# Films that contain nitrogen: minimum direct gap, electron affinity and ionisation energy

For 8 films that contain nitrogen, we calculated the minimum direct gap, electron affinity and ionisation energy. The calculations used HSE06@PBE and were carried out in GPAW. The geometries used here were relaxed in advance with PBE.

| crystal | crystal structure | film | minimum direct gap (eV) | electron affinity (eV) | ionisation energy (eV) |
|---|---|---|---|---|---|
| Ca2NF(11-20) | R-3m | 3.5 Å | 1.597 | 1.696 | 3.29 |
| Ga2InN3(010) | Cm | 5.0 Å | 1.616 | 4.352 | 5.88 |
| Al2GaInN4(11-20) | P3m1 | 4.9 Å | 2.079 | 4.053 | 6.13 |
| Al2InN3(11-20) | P3m1 | 9.8 Å | 2.157 | 3.865 | 6.02 |
| YAl3N4(010) | Cm | 6.6 Å | 3.178 | 2.120 | 5.23 |
| GaAl3N4(11-20) | P3m1 | 7.9 Å | 3.569 | 2.974 | 6.54 |
| NaNO2(010) | Imm2 | 13.7 Å | 3.925 | 3.672 | 7.54 |
| AlN(0001) | P6_3/mmc | 10.5 Å | 4.610 | 1.730 | 6.22 |

The ionisation energy is highest for NaNO2(010) (7.54 eV) and lowest for Ca2NF(11-20) (3.29 eV). In most cases, the crystals with the higher ionisation energy also show the larger minimum direct gap.

Al2GaInN4(11-20) and YAl3N4(010) go against this tendency. Al2GaInN4(11-20) has the higher ionisation energy, 6.13 eV against 5.23 eV. Yet its minimum direct gap is smaller, 2.079 eV against 3.178 eV. Take Al2GaInN4(11-20) and AlN(0001). Their ionisation energy is almost equal, at 6.13 eV and 6.22 eV. Yet the minimum direct gap is 2.079 eV for one and 4.610 eV for the other.